Crystals of four elements, calculated effective hole mass, band gap and effective electron mass

For 15 crystals of four elements, the effective hole mass, band gap and effective electron mass were calculated with MGGAC in VASP. The values are given below. Relaxation of the structures had been done with r2SCAN in advance.

| crystal | structure | hole mass (mₑ) | band gap (eV) | electron mass (mₑ) |
|---|---|---|---|---|
| Al4InSb4P | I-4 | 0.319 | 1.934 | 0.33 |
| Sc2AlInN4 | P3m1 | 0.675 | 2.336 | 0.29 |
| Al2GaPN2 | Cm | 0.441 | 0.803 | 0.34 |
| La2ZrPbO6 | R32 | 2.206 | 2.103 | 1.60 |
| Zn2Si2SbAs3 | C2 | 0.245 | 1.562 | 0.27 |
| Zn2SiSnO6 | R3 | 2.433 | 3.217 | 0.28 |
| ZnSiSbAs | I2_12_12_1 | 0.237 | 1.251 | 0.21 |
| Zn2AlAgSe4 | I-42m | 0.611 | 2.415 | 0.19 |
| HfZn2SiO6 | R3 | 2.945 | 4.425 | 0.38 |
| Al2Au2SeS3 | C2 | 0.777 | 2.522 | 0.50 |
| Y2AlInN4 | P3m1 | 0.529 | 1.734 | 0.21 |
| ZnAg2SiS4 | Pmn2_1 | 1.139 | 2.342 | 0.26 |
| ZnAlAsS | R3m | 0.367 | 2.493 | 0.24 |
| Na2Al2SeS3 | C2 | 1.860 | 4.829 | 0.39 |
| HfSnPb2O6 | P4/mmm | 0.524 | 3.009 | 0.29 |

The largest band gap in the table is found for Na2Al2SeS3 (4.829 eV), the smallest for Al2GaPN2 (0.803 eV). Where the effective hole mass is larger, the band gap is mostly larger too. La2ZrPbO6 and HfSnPb2O6 run against this. La2ZrPbO6 has the larger effective hole mass (2.206 mₑ against 0.524 mₑ), but its band gap, 2.103 eV, is smaller than the 3.009 eV of HfSnPb2O6.